I calculated the shear modulus and Debye temperature of 11 crystals of two elements with r2SCAN in the unnamed plane-wave code, and the results are in the table below.

| crystal | structure | shear modulus (GPa) | elastic Debye temperature (K) |
|---|---|---|---|
| PbSe | rock salt | 29.53 | 205.03 |
| W3Mo | Fm-3m | 152.17 | 395.93 |
| InAs | zinc blende | 28.72 | 247.72 |
| WMo3 | Fm-3m | 135.55 | 437.54 |
| TiSi2 | Fddd | 122.61 | 742.47 |
| PdRu | P-3m1 | 82.84 | 361.07 |
| TaN | rock salt | 116.37 | 420.89 |
| YS | rock salt | 47.73 | 380.81 |
| LuS | rock salt | 49.83 | 293.34 |
| IrRu | P-3m1 | 167.26 | 427.14 |
| TaSi2 | Fddd | 130.08 | 511.46 |

Of all the crystals here, IrRu has the highest shear modulus (167.26 GPa), while InAs has the lowest (28.72 GPa). On the whole, the Debye temperature tends to be higher where the shear modulus is higher. This does not hold for W3Mo and TiSi2. Although W3Mo has a higher shear modulus, 152.17 GPa against 122.61 GPa, its Debye temperature of 395.93 K is lower than the 742.47 K of TiSi2.